Crystals that contain oxygen and their calculated band gaps

Listed below are the band gaps of 7 crystals that contain oxygen. The values were calculated with VASP at the G0W0@PBEsol level. All calculations were carried out on structures previously relaxed with PBE. The values of the mean atomic mass are derived from the composition alone and are not results of the calculations. It should be kept in mind that such calculations do not show whether every one of these crystals can be made. Some of them exist only on paper.

```
crystal     structure  mean atomic mass (u)  band gap (eV)
Zr3HfO8         P-4m2                    48            5.7
SiO2         P4_12_12                    20            8.7
Sr2PdO3          Immm                    55            1.6
NaLaZr2O6          Cm                    44            5.3
ZrHf2GeO8        Amm2                    54            4.0
SrTiSnPbO6        R3m                    56            4.0
Al2O3             R3m                    20            6.4
```

Crystals with a higher mean atomic mass tend to show a smaller band gap. This tendency is not followed by Zr3HfO8 and NaLaZr2O6. Although the mean atomic mass of Zr3HfO8 is higher (48 u against 44 u), its band gap of 5.7 eV is larger than the 5.3 eV of NaLaZr2O6.